The table lists the mean nearest-neighbour distance and surface energy of 10 films with (010) faces that contain carbon, which we calculate with SevenNet-0 in SevenNet 0.13.0.

```
crystal         crystal structure    film  mean nearest-neighbour distance (Å)  surface energy (J/m²)
LaCN2Cl(010)               P2_1/m   4.0 Å                                 1.79                    0.3
MgCd2C3N6(010)               C2/m  10.3 Å                                 1.49                    0.4
Si2GeSnC2(010)                 Cm   5.1 Å                                 1.98                    0.9
Mg3NiC4(010)                 Immm   4.3 Å                                 1.70                    0.9
ZrHf2CN2(010)                Imm2   9.1 Å                                 2.22                    1.3
Ti5CN4(010)                  Immm   6.4 Å                                 2.07                    1.5
HfTi2CN2(010)                Imm2   8.7 Å                                 2.08                    1.5
Ti2CN(010)                   Pmmn   4.2 Å                                 2.01                    1.6
Zr4CN3(010)                  C2/m   4.9 Å                                 2.23                    2.5
Ta5NbC6(010)                 C2/m   4.8 Å                                 2.19                    2.9
```

At 2.23 Å, the mean nearest-neighbour distance of Zr4CN3(010) exceeds that of every other crystal here, and at 1.49 Å, the mean nearest-neighbour distance of MgCd2C3N6(010) falls below all the rest. Crystals with a higher surface energy mostly have a larger mean nearest-neighbour distance as well. An exception is Ti2CN(010), whose surface energy of 1.6 J/m² is higher than that of ZrHf2CN2(010) (1.3 J/m²), while its mean nearest-neighbour distance, 2.01 Å, is smaller than that of ZrHf2CN2(010), 2.22 Å.